## Computed values of band gap and mean nearest-neighbour distance: single layers that contain selenium

Values of band gap and mean nearest-neighbour distance are given for 9 single layers that contain selenium. All were calculated with r2SCAN in GPAW.

| crystal | band gap (eV) | mean nearest-neighbour distance (Å) |
|---|---|---|
| Pt2SnTeSe3S2 | 1.7 | 2.4868 |
| Y2TeSe2 | 1.6 | 2.8916 |
| Ge3Bi3Sb2AsSe12 | 0.2 | 2.7234 |
| Al3GaIn2Te3Se3 | 2.3 | 2.5261 |
| Sc2TeSe2 | 0.9 | 2.7422 |
| TiSnSe2S2 | 0.0 | 2.5182 |
| Zr4SeS7 | 1.4 | 2.5738 |
| Al3Se2S | 2.3 | 2.3950 |
| TaMoSeS3 | 0.0 | 2.4506 |

In this set, the mean nearest-neighbour distance shows no clear dependence on the band gap. The mean nearest-neighbour distance is largest for Y2TeSe2 (2.8916 Å) and smallest for Al3Se2S (2.3950 Å).